# Calculated volume per atom, density and formation energy of crystals of space group R-3m

Using PET-OMat-S as implemented in UPET 0.3.1, the volume per atom, density and formation energy of 8 crystals of space group R-3m were calculated. The results are shown below. The mean atomic mass is included for comparison. It follows from the formula and was not calculated.

| crystal | volume per atom (Å³) | density (g/cm³) | formation energy (eV/atom) | mean atomic mass (u) |
|---|---|---|---|---|
| Sn5Te4Se | 31.772 | 6.18 | -0.32 | 118 |
| Cd3HgSe4 | 23.952 | 7.40 | -0.37 | 107 |
| Bi2S3 | 24.210 | 7.05 | 0.29 | 103 |
| Li2ZnAg4Pb | 18.024 | 8.27 | -0.17 | 90 |
| Al2Co3Cu3 | 11.833 | 7.39 | -0.12 | 53 |
| Y2Sc2InN5 | 13.085 | 5.74 | -1.41 | 45 |
| VCoSi4 | 13.965 | 4.40 | -0.28 | 37 |
| AlGa3H12 | 12.471 | 2.07 | 0.16 | 16 |

Sn5Te4Se shows the largest volume per atom in the table (31.772 Å³), while the smallest belongs to Al2Co3Cu3 (11.833 Å³). Taken as a whole, the table shows a tendency for the mean atomic mass to be higher in crystals whose volume per atom is larger. Not every pair follows the pattern. For VCoSi4 and Al2Co3Cu3, the volumes per atom are 13.965 Å³ and 11.833 Å³, so VCoSi4 has the larger volume per atom, yet the mean atomic masses are 37 u and 53 u, and the mean atomic mass of VCoSi4 is the lower one.